**Table of minimum direct gap, ionisation energy and electron affinity for films with (0001) faces**

Listed here are 6 films with (0001) faces with their minimum direct gap, ionisation energy and electron affinity. These are calculated values, obtained with PBE in VASP, not measurements. The crystal structures were relaxed beforehand with r2SCAN, a different method from the one used for the values here.

```
crystal         crystal structure                               film  minimum direct gap (eV)  ionisation energy (eV)  electron affinity (eV)
SiO2(0001)                 P3_221                              7.3 Å                    3.770                   8.402                    4.68
Si2Ge2F(0001)                   –   13 Å, H-capped, F at the surface                    0.585                   7.171                    6.63
Sc2O3(0001)                 P-3m1                              5.6 Å                    3.919                   7.038                    3.12
Si2Ge2Cl(0001)                  –  13 Å, H-capped, Cl at the surface                    0.635                   5.864                    5.35
Si2Ge2Br(0001)                  –  13 Å, H-capped, Br at the surface                    0.605                   5.354                    4.90
Si2Ge2H(0001)                   –   13 Å, H-capped, H at the surface                    0.787                   4.347                    3.64
```

- The largest minimum direct gap in the table belongs to Sc2O3(0001) (3.919 eV). The smallest minimum direct gap belongs to Si2Ge2F(0001) (0.585 eV).
- The electron affinity and the minimum direct gap tend to run in opposite directions here. Where the electron affinity is larger, the minimum direct gap is mostly smaller.
- Compare SiO2(0001) with Si2Ge2H(0001): the electron affinity of SiO2(0001) is larger (4.68 eV against 3.64 eV), while its minimum direct gap is larger (3.770 eV against 0.787 eV). This runs against the tendency.